# Films that contain nitrogen and their minimum direct gap, ionisation energy and electron affinity

For each of 10 films that contain nitrogen, the minimum direct gap, ionisation energy and electron affinity were calculated using PBE0@PBE as implemented in GPAW 26.7.0, and the results are collected in the following table. The atomic positions and cell parameters used were those obtained from a previous r2SCAN relaxation.

| crystal | crystal structure | film | minimum direct gap (eV) | ionisation energy (eV) | electron affinity (eV) |
|---|---|---|---|---|---|
| AlGaIn4N6(010) | Cm | 15.3 Å | 2.290 | 6.321 | 4.031 |
| Ge3N4(0001) | P6_3/m | 4.6 Å | 2.325 | 7.303 | 5.036 |
| BN(110) | zinc blende | 3.8 Å | 2.872 | 7.534 | 4.899 |
| Ga3AlN4(010) | Cm | 4.7 Å | 3.389 | 6.716 | 3.327 |
| Al2GaInN4(010) | Cm | 6.5 Å | 3.425 | 6.716 | 3.292 |
| AlN(10-10) | P6_3/mmc | 17.2 Å | 3.742 | 5.743 | 2.001 |
| CaCN2(11-20) | R-3m | 5.6 Å | 4.477 | 5.220 | 1.035 |
| NaNO2(010) | Imm2 | 10.8 Å | 4.760 | 7.955 | 3.239 |
| H4BrN(110) | P-43m | 11.2 Å | 5.681 | 6.849 | 1.167 |
| KNO3(11-20) | R3m | 5.5 Å | 6.344 | 7.954 | 1.617 |

As a rule, though not in every case, the electron affinity is smaller for crystals whose minimum direct gap is larger. KNO3(11-20) and CaCN2(11-20) depart from this trend: KNO3(11-20) has the larger minimum direct gap (6.344 eV against 4.477 eV), yet its electron affinity is larger (1.617 eV against 1.035 eV).